Minimum direct gap and ionisation energy of films that contain germanium

The table lists minimum direct gap and ionisation energy for 19 films that contain germanium, calculated with LAK in VASP 6.6.1. The geometries are those obtained from an earlier relaxation with PBEsol.

```
crystal           crystal structure                              film  minimum direct gap (eV)  ionisation energy (eV)
Mg2Ge3O8(100)                     –           10 Å, Mg at the surface                    4.266                    5.93
Si3GeO8(010)                   Immm                             9.0 Å                    3.945                    8.17
MgZnGe3O8(100)                    –           10 Å, Zn at the surface                    3.885                    7.13
SiGeO4(001)                  P2_1/c                             7.0 Å                    3.786                    7.60
ZnGeN2(010)                  Pna2_1                            16.0 Å                    2.229                    6.24
Ag2GeS3(100)                 Cmc2_1                             5.8 Å                    2.086                    5.90
InAgGe2O6(11-20)                R-3                            10.4 Å                    1.781                    7.19
Ge3S2O4(101)                      –             7 Å, S at the surface                    1.647                    6.63
SiGe(110)               zinc blende                  21.5 Å, H-capped                    1.395                    4.67
Ge2SnS3(11-20)                 P3m1                             7.7 Å                    1.266                    4.87
Ge4H(0001)                        –  13 Å, H-capped, H at the surface                    0.849                    4.53
Ge3Sn3Se4O8(001)                  –            8 Å, Se at the surface                    0.839                    5.63
GeS(11-20)                      R3m                            22.6 Å                    0.805                    4.53
Ge4F(0001)                        –  13 Å, H-capped, F at the surface                    0.735                    7.39
GeO2(001)                  I4_1/amd                            11.4 Å                    0.699                    6.90
Si5Ge2C3(100)                    C2                            15.3 Å                    0.696                    4.83
GeSnTe2(010)                     Cm                             8.6 Å                    0.691                    4.43
Ge2BiSbTe5(010)                  Cm                             6.1 Å                    0.650                    4.32
Ge2Sb2Te5(010)                   Cm                             6.0 Å                    0.414                    4.16
```

The largest value of ionisation energy is found for Si3GeO8(010), the smallest for Ge2Sb2Te5(010). The two values are 8.17 eV and 4.16 eV. The data show a tendency for a higher ionisation energy to go with a larger minimum direct gap. Compare Ge4F(0001) (ionisation energy 7.39 eV, minimum direct gap 0.735 eV) with Ag2GeS3(100) (ionisation energy 5.90 eV, minimum direct gap 2.086 eV). Here the crystal with the higher ionisation energy has the smaller minimum direct gap. Another exception occurs for GeO2(001) relative to SiGe(110). Ionisation energy: 6.90 eV for GeO2(001), 4.67 eV for SiGe(110), so the ionisation energy of GeO2(001) is higher. Minimum direct gap: 0.699 eV for GeO2(001), 1.395 eV for SiGe(110), so the minimum direct gap of GeO2(001) is smaller.